Computed c-axis thermal expansion coefficient at 300 K and elastic constant C11 of crystals of space group P-3m1

This table gives computed c-axis thermal expansion coefficient at 300 K and elastic constant C11 for 11 crystals of space group P-3m1. The calculations used PET-OMAD-S as implemented in UPET 0.3.1.

| crystal | c-axis thermal expansion coefficient at 300 K (×10⁻⁶/K) | C11 (GPa) |
|---|---|---|
| Al2GaN3 | 4.82 | 554.30 |
| Hf2TiC3 | 8.90 | 449.13 |
| Sc2GaN3 | 6.79 | 403.02 |
| Sc2AlN3 | 6.43 | 435.57 |
| InAg2Au | 7.01 | 137.51 |
| TaMoC2 | 0.99 | 532.42 |
| Rb2PdC2 | -8.29 | 34.98 |
| RhRu | 9.11 | 545.78 |
| Hf2TaC3 | 5.52 | 476.15 |
| CuPdSb2 | 7.01 | 127.73 |
| Sc2InN3 | 12.71 | 385.15 |

The c-axis thermal expansion coefficient at 300 K reaches its maximum of 12.71 ×10⁻⁶/K for Sc2InN3. Its minimum, -8.29 ×10⁻⁶/K, belongs to Rb2PdC2. We find no clear trend between the elastic constant C11 and the c-axis thermal expansion coefficient at 300 K.

Along the series Sc2AlN3 6.43 ×10⁻⁶/K, Sc2GaN3 6.79 ×10⁻⁶/K, Sc2InN3 12.71 ×10⁻⁶/K, one element moves down its group. The c-axis thermal expansion coefficient at 300 K rises at each step. The 4 crystals that contain carbon have a mean c-axis thermal expansion coefficient at 300 K of 1.78 ×10⁻⁶/K. The remaining crystals average 7.70 ×10⁻⁶/K.